# Density, maximum atomic spin moment and volume per atom of crystals of space group P3m1

Here we compare density, maximum atomic spin moment and volume per atom for 18 crystals of space group P3m1. The values come from calculations with PBEsol, run in VASP 6.6.1.

| crystal | density (g/cm³) | max. spin moment of an atom (μB) | volume per atom (Å³) |
|---|---|---|---|
| MnCd3As2I2 | 5.175 | 4.2 | 31.920 |
| Mn5HgTe4Se2 | 5.427 | 4.3 | 29.161 |
| Mn2NiSe2S | 6.213 | 3.8 | 15.973 |
| CdCoO2 | 6.292 | 2.6 | 13.417 |
| EuZnCdP2 | 6.340 | 6.6 | 20.520 |
| Ti2Nb3CrN6 | 7.242 | 2.2 | 9.755 |
| In2CoNi2 | 8.793 | 1.2 | 15.333 |
| InCoCuAg | 8.793 | 1.5 | 16.296 |
| InCoCu | 8.998 | 1.4 | 14.597 |
| CoNi2Cu3 | 9.392 | 1.6 | 10.813 |
| Co5Ni4Pd | 9.688 | 1.8 | 10.898 |
| Co7Rh3 | 10.393 | 1.7 | 11.523 |
| TaNbCo8Mo2 | 10.929 | 0.2 | 11.866 |
| Co2CuW | 12.372 | 1.6 | 12.255 |
| Co3Ir | 13.205 | 1.7 | 11.601 |
| NiPdPt | 14.726 | 0.9 | 13.539 |
| Ni2CuIr3 | 16.461 | 0.6 | 12.737 |
| Ni2AgIr3 | 16.462 | 0.7 | 13.481 |

EuZnCdP2 has the largest maximum atomic spin moment in the table, at 6.6 μB. TaNbCo8Mo2 has the smallest maximum atomic spin moment, at 0.2 μB. Maximum atomic spin moment and density tend to move in opposite directions. Where the maximum atomic spin moment is larger, the density is mostly lower. One exception is Co3Ir compared with In2CoNi2. The maximum atomic spin moment of Co3Ir is larger (1.7 μB against 1.2 μB). Its density, 13.205 g/cm³, is still higher than the 8.793 g/cm³ of In2CoNi2.